# Crystals that contain selenium: calculated density and band gap

The table below lists the density and band gap of 11 crystals that contain selenium. All values were calculated with r2SCAN in VASP.

```
crystal	density (g/cm³)	band gap (eV)
Au2SeO2 (I4/mmm)	11.4	0.000
NbVMo2Se8 (P2/m)	6.6	0.000
MgZnSe2 (I-42d)	4.2	2.592
TiSe (CsCl type)	6.4	0.000
CdSn2Te2Se (P3m1)	6.5	0.000
Ba2ScNbSe6 (Fm-3m)	5.3	0.000
Zn2SeS (Pmc2_1)	4.8	2.263
CuAgHgSnSe4 (Aem2)	6.3	0.000
CdAg2SnSe4 (Aem2)	5.6	0.000
GaAgSe2 (I-42d)	5.6	0.807
CdHgTeSe (I-4m2)	6.7	0.000
```

Of the crystals in the table, Au2SeO2 had the highest density, at 11.4 g/cm³, and MgZnSe2 the lowest, at 4.2 g/cm³. The band gap and the density tended to move in opposite directions: where the band gap was larger, the density was usually lower. This did not hold for GaAgSe2 and Ba2ScNbSe6. The band gap of GaAgSe2, 0.807 eV, exceeded that of Ba2ScNbSe6, 0.000 eV, but the density of GaAgSe2 was higher, at 5.6 g/cm³ against 5.3 g/cm³.